**Computed formation energy and density of states near the Fermi level of crystals that contain lead**

The formation energy and density of states near the Fermi level shown here were obtained from PBEsol calculations in VASP 6.6.1 for 10 crystals that contain lead. The column with the mean atomic mass was added from the formulas and was not an output of the calculations.

| crystal | mean atomic mass (u) | formation energy (eV/atom) | DOS within 0.2 eV of the Fermi level (states/eV per atom) |
|---|---|---|---|
| TiRePb2O6 (Fm-3m) | 74.45 | −1.833 | 0.436 |
| MgFePb2O4 (Pmmm) | 69.82 | −1.289 | 0.358 |
| CuPb2O3 (Immm) | 87.66 | −0.879 | 0.146 |
| La2AgSi2Pb (Imm2) | 108.18 | −0.492 | 0.514 |
| Pt2SiPb (Pmc2_1) | 156.36 | −0.332 | 0.429 |
| PtPbTeS (R3m) | 140.49 | −0.245 | 0.401 |
| Cu2HgPbTe4 (I-42m) | 130.66 | −0.069 | 0.290 |
| CaMnPb (P4/nmm) | 100.74 | −0.051 | 0.840 |
| SnPb (F222) | 162.95 | 0.059 | 0.542 |
| SnPb (rock salt) | 162.95 | 0.123 | 0.584 |

The highest formation energy in the table was found for SnPb (rock salt), at 0.123 eV/atom, while the lowest formation energy was that of TiRePb2O6, at −1.833 eV/atom. When the crystals were compared, those with a higher formation energy mostly also had a higher mean atomic mass.

CaMnPb and Pt2SiPb went against this. With −0.051 eV/atom, CaMnPb had a higher formation energy than Pt2SiPb, which had −0.332 eV/atom. Even so, the mean atomic mass of CaMnPb, 100.74 u, was lower than that of Pt2SiPb, 156.36 u. The 3 crystals that contain oxygen had a mean formation energy of −1.334 eV/atom, while the mean for the remaining crystals was −0.144 eV/atom.